Calculations with PET-OMAD-S in UPET gave the mean nearest-neighbour distance and surface energy of 10 films with (100) faces that contain nitrogen, which are collected in this table.

```
crystal         crystal structure   film  mean nearest-neighbour distance (Å)  surface energy (J/m²)
NbCrN(100)                 P4/nmm  6.0 Å                                1.992                   3.04
YSc2InN4(100)               I-4m2  9.3 Å                                2.211                   1.02
ZrTaN(100)                 P4/nmm  6.2 Å                                2.104                   2.24
MgGa2SiN4(100)              I-42m  4.5 Å                                1.809                   3.10
HfTiN2(100)                P4/nmm  9.4 Å                                2.080                   2.77
WMoN2(100)                   Pnnm  9.9 Å                                2.113                   1.93
Sc4AlN5(100)                 C2/m  4.5 Å                                1.972                   3.49
Ti2Mo2CN(100)               I-4m2  8.5 Å                                2.014                   2.08
Ti4CN(100)                  I-4m2  6.2 Å                                2.036                   1.95
In3As2N(100)                 Imm2  8.0 Å                                2.293                   0.55
```

Of the crystals in the table, In3As2N(100) had the largest mean nearest-neighbour distance, at 2.293 Å, and MgGa2SiN4(100) the smallest, at 1.809 Å. In most cases, a higher surface energy went with a smaller mean nearest-neighbour distance. ZrTaN(100) and Ti4CN(100) went against this. With a surface energy of 2.24 J/m², ZrTaN(100) exceeded Ti4CN(100), at 1.95 J/m², yet the mean nearest-neighbour distance of ZrTaN(100) was 2.104 Å and thus larger than the 2.036 Å of Ti4CN(100).